Calculated values of the change in volume per atom, distance to the site's neighbours and substitution energy are presented for 14 hafnium-doped crystals. The calculations were carried out with the unnamed code at the PBEsol level.

| crystal | crystal structure | defect | change in volume (%) | mean distance to neighbours (Å) | substitution energy (eV) |
|---|---|---|---|---|---|
| SrAgBiSe3 | P2_1/m | Hf-doped, cell of 24 atoms | -3.029 | 2.7175 | -1.800 |
| Ca3InO | Pm-3m | Hf-doped, cell of 35 atoms | -1.326 | 2.1054 | 0.690 |
| InN | wurtzite | Hf-doped, cell of 36 atoms | 0.204 | 2.0620 | -3.475 |
| Si3GeSn2N8 | Pm | Hf-doped, cell of 28 atoms | 0.486 | 1.9957 | -3.847 |
| Ta3Au | Pm-3n | Hf-doped, cell of 32 atoms | 0.504 | 3.0346 | -0.382 |
| Ta3Nb2VC3 | P3m1 | Hf-doped, cell of 36 atoms | 0.529 | 2.2297 | -0.029 |
| TaP | I4_1md | Hf-doped, cell of 36 atoms | 0.567 | 2.5519 | -0.355 |
| TiAl2 | Cmmm | Hf-doped, cell of 36 atoms | 0.962 | 2.8528 | 0.087 |
| ZnS | wurtzite | Hf-doped, cell of 36 atoms | 1.975 | 2.4517 | 1.705 |
| MgO | rock salt | Hf-doped, cell of 54 atoms | 2.778 | 2.1779 | 4.369 |
| Co | fcc | Hf-doped, cell of 27 atoms | 2.934 | 2.5547 | -0.064 |
| VB2 | P6/mmm | Hf-doped, cell of 24 atoms | 3.732 | 2.3530 | 0.014 |
| AlNi | CsCl type | Hf-doped, cell of 32 atoms | 4.195 | 2.6751 | 2.966 |
| NiSi2 | fluorite | Hf-doped, cell of 24 atoms | 5.293 | 2.6034 | 2.808 |

Across the table, the substitution energy spans from -3.847 eV in Hf-doped Si3GeSn2N8 up to 4.369 eV in Hf-doped MgO. In broad terms, the substitution energy tends to be higher where the change in volume per atom is larger. One exception is Hf-doped TaP relative to Hf-doped Ca3InO. The change in volume per atom is 0.567 % for Hf-doped TaP and -1.326 % for Hf-doped Ca3InO, but the substitution energy of Hf-doped TaP, -0.355 eV, is lower than the 0.690 eV of Hf-doped Ca3InO. Energies are quoted for neutral defects, with the pure elements serving as the reference for exchanged atoms.